Sheets that contain tin: band gap, electron affinity and ionisation energy

The table below lists the band gap, electron affinity and ionisation energy of 6 sheets that contain tin. All values were calculated with PBEsol+D3(BJ) using GPAW. The crystal structures were relaxed beforehand with PBE+D3(BJ), a different method from the one used for these values.

\begin{tabular}{lrrrr}
\hline
crystal & form & band gap (eV) & electron affinity (eV) & ionisation energy (eV) \\
\hline
BaSnF4 & 2 layers & 3.341 & 2.3 & 5.607 \\
SnSeS & single layer & 0.912 & 5.1 & 6.045 \\
SnSe2 & 3 layers & 0.593 & 5.3 & 5.930 \\
SnO & 3 layers & 0.406 & 3.8 & 4.206 \\
GeSn2Se6 & single layer & 0.312 & 5.5 & 5.813 \\
GeSnSe4 & single layer & 0.208 & 5.4 & 5.590 \\
\hline
\end{tabular}

The band gap ranges from 0.208 eV for GeSnSe4 to 3.341 eV for BaSnF4. Crystals with a larger band gap tend to have a smaller electron affinity. SnSeS and SnO are one example that goes against this tendency. SnSeS has the larger band gap (0.912 eV against 0.406 eV), but its electron affinity is larger: 5.1 eV against 3.8 eV.